# Computed band gap and effective electron mass of crystals of space group Pmm2

The table below contains 8 crystals of space group Pmm2. For each of them it gives the band gap and effective electron mass, which were calculated with PBE using PySCF 2.15.1. The crystal structures had been relaxed with PBEsol before these calculations were made.

| crystal | band gap (eV) | electron mass (mₑ) |
|---|---|---|
| BaHf2PbO6 | 3.6 | 0.85 |
| BaZr2PbO6 | 3.4 | 0.65 |
| Ca2TiSnO6 | 2.7 | 1.53 |
| Al4As3P | 1.5 | 0.37 |
| Al3InAs2P2 | 1.3 | 0.32 |
| AlInAsP | 1.1 | 0.11 |
| AlGaIn2As2P2 | 0.7 | 0.07 |
| GaInAsP | 0.3 | 0.03 |

Looking at the band gap and the effective electron mass side by side, the two tend to rise together. BaHf2PbO6 and Ca2TiSnO6 go against this tendency. The band gap of BaHf2PbO6 (3.6 eV) is larger than that of Ca2TiSnO6 (2.7 eV), yet its effective electron mass (0.85 mₑ) is smaller than the effective electron mass of Ca2TiSnO6 (1.53 mₑ). The mean band gap is 3.2 eV for the 3 crystals that contain oxygen and 1.0 eV for all the others. BaHf2PbO6 has the largest band gap in this set, 3.6 eV, while GaInAsP has the smallest, 0.3 eV.

Some of these crystals exist only on paper, and calculations of this kind do not show which of them can be made.